The table lists the substitution energy, distance to the site's neighbours and density of states near the Fermi level of 21 molybdenum-doped crystals that contain carbon, as calculated with PBEsol in the unnamed plane-wave code.

```
crystal    crystal structure                                                                defect  substitution energy (eV)  mean distance to neighbours (Å)  DOS within 0.4 eV of the Fermi level (states/eV per atom)
HfTi3CN3                 R3m  Mo-doped, +4.5% biaxial strain in the (0001) plane, cell of 32 atoms                     2.699                           2.2226                                                        0.4
Zr5C3N2                 R-3m                                            Mo-doped, cell of 30 atoms                     2.652                           2.2676                                                        0.3
HfTi2CN2                Imm2                                            Mo-doped, cell of 30 atoms                     2.463                           2.2060                                                        0.3
ZrHf2CN2              I4/mmm                                            Mo-doped, cell of 30 atoms                     2.247                           2.2603                                                        0.3
HfTaCN                    Cm                                            Mo-doped, cell of 24 atoms                     2.093                           2.1976                                                        0.3
Ta3NbC4                 Cmmm                                            Mo-doped, cell of 32 atoms                     1.543                           2.2134                                                        0.3
ZrTa4C5                 C2/m                                            Mo-doped, cell of 30 atoms                     1.499                           2.2436                                                        0.3
HfTaNbC3                I4mm                                            Mo-doped, cell of 30 atoms                     1.434                           2.2466                                                        0.3
Hf2TiC3                 Cmmm                                            Mo-doped, cell of 24 atoms                     1.426                           2.2373                                                        0.2
TaNbC2                    Cm                                            Mo-doped, cell of 24 atoms                     1.416                           2.2194                                                        0.3
Ta2VC3                  Immm                                            Mo-doped, cell of 30 atoms                     1.340                           2.1897                                                        0.4
TaVC2                   R-3m                                            Mo-doped, cell of 28 atoms                     1.325                           2.1917                                                        0.4
Zr3NbC2N2               R-3m                                            Mo-doped, cell of 32 atoms                     1.308                           2.2322                                                        0.3
TaNb3C4                 Pmm2                                            Mo-doped, cell of 32 atoms                     1.139                           2.2283                                                        0.2
Al2Fe6C               P4/mmm                                            Mo-doped, cell of 36 atoms                     1.054                           2.0137                                                        0.9
Cr23C6                 Fm-3m                                            Mo-doped, cell of 29 atoms                     0.797                           2.1531                                                        0.8
Ta2Nb2C3                 R3m                                            Mo-doped, cell of 28 atoms                     0.734                           2.0844                                                        0.4
TiW2CN2                P-6m2                                            Mo-doped, cell of 24 atoms                    -0.036                           2.1621                                                        0.2
TiCrC2                  R-3m                                            Mo-doped, cell of 28 atoms                    -0.187                           2.1038                                                        0.5
W2C                    P-31m                                            Mo-doped, cell of 27 atoms                    -0.209                           2.1030                                                        0.6
TiAl2W3C2               P3m1                                            Mo-doped, cell of 32 atoms                    -0.423                           2.1228                                                        0.4
```

In most cases, the substitution energy is higher where the distance to the site's neighbours is larger. An exception is formed by Mo-doped Hf2TiC3 and Mo-doped HfTi2CN2: Mo-doped Hf2TiC3 has the larger distance to the site's neighbours (2.2373 Å against 2.2060 Å), yet its substitution energy is lower (1.426 eV against 2.463 eV). The substitution energy ranges from -0.423 eV for Mo-doped TiAl2W3C2 to 2.699 eV for Mo-doped HfTi3CN3.

The energies listed are for neutral defects, the atoms being exchanged with the pure elements.